This table contains 12 crystals of space group Amm2 that contain oxygen together with their Debye temperature, density, effective hole mass and bulk modulus, each calculated with PBEsol as implemented in the unnamed plane-wave code. It cannot be concluded from these calculations that all of the crystals can be made. Some have not been realized outside computation.

| crystal | elastic Debye temperature (K) | density (g/cm³) | hole mass (mₑ) | bulk modulus (GPa) |
|---|---|---|---|---|
| BaSrHf2O6 | 473.1 | 8.0 | 0.858 | 157 |
| ScTaPb2O6 | 338.2 | 9.0 | 0.556 | 120 |
| Y3BiSe2O4 | 293.0 | 6.7 | 0.617 | 88 |
| Ba2ZrGeO6 | 483.7 | 6.6 | 1.451 | 125 |
| ZrTiAl4O10 | 710.0 | 4.0 | 1.090 | 181 |
| MgHfTiO5 | 502.3 | 5.6 | 2.971 | 161 |
| ScNbPb2O6 | 346.5 | 7.9 | 0.573 | 108 |
| ScVPb2O6 | 305.8 | 7.5 | 0.536 | 84 |
| MgZnCd2O4 | 304.0 | 5.7 | 0.273 | 117 |
| ZrGePb2O6 | 313.2 | 8.3 | 0.524 | 103 |
| MgZn2CdO4 | 326.7 | 5.1 | 0.481 | 114 |
| YBi3Se2O4 | 262.3 | 8.7 | 0.500 | 85 |

A higher Debye temperature is mostly accompanied by a larger effective hole mass in this table. MgZn2CdO4 and Y3BiSe2O4 do not follow this trend. MgZn2CdO4 has the higher Debye temperature (326.7 K against 293.0 K), but its effective hole mass is smaller (0.481 mₑ against 0.617 mₑ).

The largest effective hole mass in the table is found for MgHfTiO5, with 2.971 mₑ. The smallest effective hole mass is that of MgZnCd2O4, with 0.273 mₑ. For ScVPb2O6 0.536 mₑ, ScNbPb2O6 0.573 mₑ, ScTaPb2O6 0.556 mₑ, the effective hole mass does not vary monotonically with the position of the exchanged element in its group.